# Table of effective hole mass, effective electron mass and mean nearest-neighbour distance for crystals of two elements

Listed are 9 crystals of two elements with their effective hole mass, effective electron mass and mean nearest-neighbour distance, as calculated in Quantum ESPRESSO 7.5 with PBE+D3(BJ).

```
crystal	hole mass (mₑ)	electron mass (mₑ)	mean nearest-neighbour distance (Å)
CsF (rock salt)	2.046	0.42	3.02
BaO (P4/nmm)	1.740	0.42	2.59
NaH (rock salt)	1.477	0.47	2.36
BiCl3 (P-31m)	1.321	0.74	2.74
AsI3 (R-3)	0.944	0.47	2.83
Rb3Sb (Fm-3m)	0.844	0.12	3.79
NaI (rock salt)	0.743	0.26	3.18
GeC (P6_3/mmc)	0.541	0.49	1.86
BiI (C2/m)	0.495	0.15	3.09
```

In most pairs of crystals, the one with the larger effective electron mass had the smaller mean nearest-neighbour distance. Against this tendency, BiCl3 had a larger effective electron mass than NaH (0.74 mₑ and 0.47 mₑ) but a larger mean nearest-neighbour distance (2.74 Å and 2.36 Å). The tendency also failed for AsI3 compared with BaO: the effective electron mass was 0.47 mₑ for AsI3 and 0.42 mₑ for BaO, so AsI3 had the larger effective electron mass, but the mean nearest-neighbour distance of AsI3 (2.83 Å) was larger than that of BaO (2.59 Å). The largest mean nearest-neighbour distance was found for Rb3Sb, at 3.79 Å. The smallest mean nearest-neighbour distance was that of GeC, at 1.86 Å.